What follows are calculated band gap, lattice parameter a and formation energy for 8 crystals of space group R3m that contain phosphorus. I did the calculations in CP2K 2026.2 at the PBE+D4 level. I added the mean atomic mass for comparison, but it comes straight from the formula rather than from the calculations.

| crystal | band gap (eV) | a (Å) | mean atomic mass (u) | formation energy (eV/atom) |
|---|---|---|---|---|
| Hg2PBr | 0.000 | 4.3445 | 128.01 | −0.13 |
| GaIn6As5P2 | 0.000 | 4.2440 | 85.37 | −0.19 |
| InTlP2 | 0.000 | 4.2300 | 95.29 | −0.01 |
| AlGaSbP | 0.325 | 4.0849 | 62.36 | −0.22 |
| TlAuP2 | 0.000 | 4.0606 | 115.82 | 0.30 |
| GaTlP2 | 0.000 | 4.0556 | 84.01 | −0.06 |
| AlTlP2 | 0.477 | 4.0538 | 73.33 | −0.16 |
| GaBP2 | 0.384 | 3.5063 | 35.62 | −0.20 |

- I get the largest lattice parameter a for Hg2PBr (4.3445 Å) and the smallest lattice parameter a for GaBP2 (3.5063 Å).
- As far as I can see, mean atomic mass and lattice parameter a tend to rise together here.
- TlAuP2 and GaIn6As5P2 don't fit the trend. Although TlAuP2 has the higher mean atomic mass (115.82 u versus 85.37 u), its lattice parameter a is smaller: 4.0606 Å against 4.2440 Å.